Table of density of states near the Fermi level and work function for films that contain silver

The following table holds calculated values of the density of states near the Fermi level and work function for 10 films that contain silver. The calculations were done with PBEsol in GPAW. Structural relaxation had been carried out beforehand with PBE.

```
crystal             crystal structure                     film  DOS within 0.2 eV of the Fermi level (states/eV per atom)  work function (eV)
AgAu(101)                      P4/mmm                   12.0 Å                                                       0.29                4.88
TaAg3(111)                 Cu3Au type                    9.6 Å                                                       1.59                4.50
AlCoAg(100)                      I4mm                    7.3 Å                                                       1.05                4.14
Sc3Cd2Ag5(110)                      –  12 Å, Cd at the surface                                                       0.69                4.12
AgPb(110)                   CsCl type                   15.5 Å                                                       0.47                4.10
Li2Ag5(100)                      C2/m                    9.6 Å                                                       0.30                3.91
ScAg(110)                   CsCl type                    7.3 Å                                                       1.24                3.63
NaYInAg(110)                        –   8 Å, In at the surface                                                       0.75                3.43
SrAg2(110)                          –   8 Å, Ag at the surface                                                       0.49                3.29
Na3Y3InCd2Ag3(110)                  –   8 Å, Cd at the surface                                                       0.80                3.26
```

The highest density of states near the Fermi level in the table is found for TaAg3(111) (1.59 states/eV per atom), and the lowest for AgAu(101) (0.29 states/eV per atom). No clear relation between the density of states near the Fermi level and the work function can be seen in this table.